# Computed band gaps for a set of crystals that contain boron

The band gaps in this table belong to 10 crystals that contain boron and result from calculations with PBEsol in FLEUR. All calculations use geometries relaxed beforehand with rev-vdW-DF2. The formula alone fixes the mean atomic mass, so this column does not come from the calculations. Measured band gaps are usually larger than those that PBEsol gives.

| crystal | structure | band gap (eV) | mean atomic mass (u) |
|---|---|---|---|
| BN | wurtzite | 4.970 | 12.4 |
| BN | P-6m2 | 4.233 | 12.4 |
| B2CS | P3m1 | 1.233 | 16.4 |
| BN | rock salt | 1.163 | 12.4 |
| BP | wurtzite | 0.880 | 20.9 |
| B2PN | P-3m1 | 0.000 | 16.7 |
| B2TeC | P3m1 | 0.000 | 40.3 |
| B2PN | P-6m2 | 0.000 | 16.7 |
| B2AsN | P-6m2 | 0.000 | 27.6 |
| BP | Fmm2 | 0.000 | 20.9 |

As the band gap rises, the mean atomic mass tends to fall. BP (wurtzite) and B2PN (P-3m1) go against the tendency. The band gap of BP (wurtzite) is larger (0.880 eV, compared with 0.000 eV), and still its mean atomic mass is higher: 20.9 u compared with 16.7 u.